### Point defects in crystals that contain oxygen compared by gap between filled and empty levels and defect formation energy

For a first look at point defects in crystals that contain oxygen, the table shows the gap between filled and empty levels and defect formation energy of 6 of them, as calculated with PBEsol in the unnamed code.

```
crystal     crystal structure                                             defect  gap between filled and empty levels (eV)  defect formation energy (eV)
ZrTi3O8                  Cmmm  Zr-on-Ti antisite (site 1 of 2), cell of 24 atoms                                       2.2                         -0.80
Cu3AgO2                  R-3m                Ag-on-Cu antisite, cell of 24 atoms                                       0.7                          0.64
Ca2Ti2MnO8               C2/m                   H interstitial, cell of 27 atoms                                       0.1                          0.42
ScInSiGeO7                 P1                   H interstitial, cell of 34 atoms                                       0.0                          1.20
AlGa2InO6                  Cm         Ga vacancy (site 2 of 2), cell of 29 atoms                                       0.0                          9.10
ZrHfGe2O8                 I-4                  Li interstitial, cell of 25 atoms                                       0.0                          1.31
```

Crystals with a higher defect formation energy mostly have a smaller gap between filled and empty levels. The trend is not followed by the Ag-on-Cu antisite in Cu3AgO2 and the H interstitial in Ca2Ti2MnO8. The defect formation energy of the Ag-on-Cu antisite in Cu3AgO2 is higher (0.64 eV, against 0.42 eV for the H interstitial in Ca2Ti2MnO8), while the gap between filled and empty levels of the Ag-on-Cu antisite in Cu3AgO2, at 0.7 eV, is larger than the 0.1 eV of the H interstitial in Ca2Ti2MnO8.